Crystals of four elements, minimum optical phonon frequency, bulk modulus and Debye temperature from calculation

The table lists the calculated minimum optical phonon frequency, bulk modulus and Debye temperature of 16 crystals of four elements, obtained with PET-OMAD-S in UPET.

| crystal | structure | min. optical phonon at Γ (cm⁻¹) | bulk modulus (GPa) | elastic Debye temperature (K) |
|---|---|---|---|---|
| HfWCN | P3m1 | 124.2 | 286.3 | 510.3 |
| Zr2HfTiN4 | P2/m | 136.6 | 247.1 | 589.3 |
| TaReWP3 | Cm | 105.5 | 233.1 | 412.5 |
| HfTa2SiC4 | P3m1 | 52.0 | 190.7 | 360.4 |
| Ta2W2Si5Ge3 | Pm | 111.4 | 185.0 | 485.2 |
| Y2ScGaN4 | R-3m | 75.3 | 180.2 | 504.2 |
| SiGeSnN4 | I2_12_12_1 | 100.5 | 172.8 | 542.5 |
| Zr2AlRh4Pb | R-3m | 66.1 | 155.7 | 215.5 |
| Ti3WSi2Ge2 | Pmm2 | 102.3 | 148.0 | 407.1 |
| Ti3V3GaGe | R3 | 121.4 | 137.5 | 384.4 |
| ZrHfTi2Si4 | Pmmm | -26.4 | 125.2 | 347.4 |
| AlGa6As5N2 | Cm | 55.5 | 79.9 | 366.8 |
| Al2GaSbAs2 | Cm | 69.8 | 59.3 | 316.4 |
| AlGaAg2Se4 | I-4 | 20.9 | 58.0 | 187.4 |
| AlGaSbAs | I2_12_12_1 | 67.2 | 56.4 | 295.7 |
| Al2In2SbAs3 | Amm2 | 35.9 | 55.4 | 260.9 |

Zr2HfTiN4 has the highest minimum optical phonon frequency in the table, at 136.6 cm⁻¹, and ZrHfTi2Si4 the lowest, at -26.4 cm⁻¹. A higher minimum optical phonon frequency tends to go with a higher Debye temperature. The tendency does not hold for Zr2AlRh4Pb and ZrHfTi2Si4: the minimum optical phonon frequency of Zr2AlRh4Pb is higher (66.1 cm⁻¹ against -26.4 cm⁻¹), while its Debye temperature is lower (215.5 K against 347.4 K). The mean minimum optical phonon frequency is 110.8 cm⁻¹ for the 4 crystals that contain tungsten and 64.6 cm⁻¹ for the remainder.

Any negative entry in the phonon frequency table stands for an imaginary frequency and marks the structure as not stable in this form.